### Maximum zone-centre phonon frequency without LO shift, minimum optical phonon frequency and mean nearest-neighbour distance of elemental crystals

The table lists the maximum zone-centre phonon frequency without LO shift, minimum optical phonon frequency and mean nearest-neighbour distance of 7 elemental crystals, all calculated with r2SCAN+D3(BJ) in GPAW.

\begin{tabular}{lrrrr}
\hline
crystal & structure & max. phonon at Γ, no LO shift (cm⁻¹) & min. optical phonon at Γ (cm⁻¹) & mean nearest-neighbour distance (Å) \\
\hline
Cd & hcp & 94 & 39 & 2.9612 \\
Te & P3\_121 & 137 & 89 & 2.8426 \\
As & R-3m & 260 & 188 & 2.5134 \\
Se & P3\_121 & 232 & 110 & 2.3852 \\
S & P3\_121 & 483 & 123 & 2.0724 \\
S & P3\_221 & 483 & 123 & 2.0723 \\
Tl & hcp & 90 & 33 & 3.3782 \\
\hline
\end{tabular}

At 3.3782 Å, the mean nearest-neighbour distance of Tl is the largest in the table. At the other end stands S (P3_221), whose mean nearest-neighbour distance of 2.0723 Å is the smallest. On the whole, the maximum zone-centre phonon frequency without LO shift is lower where the mean nearest-neighbour distance is larger, although the rule is not strict. One exception is As, which has a larger mean nearest-neighbour distance than Se (2.5134 Å against 2.3852 Å) but a higher maximum zone-centre phonon frequency without LO shift (260 cm⁻¹ against 232 cm⁻¹).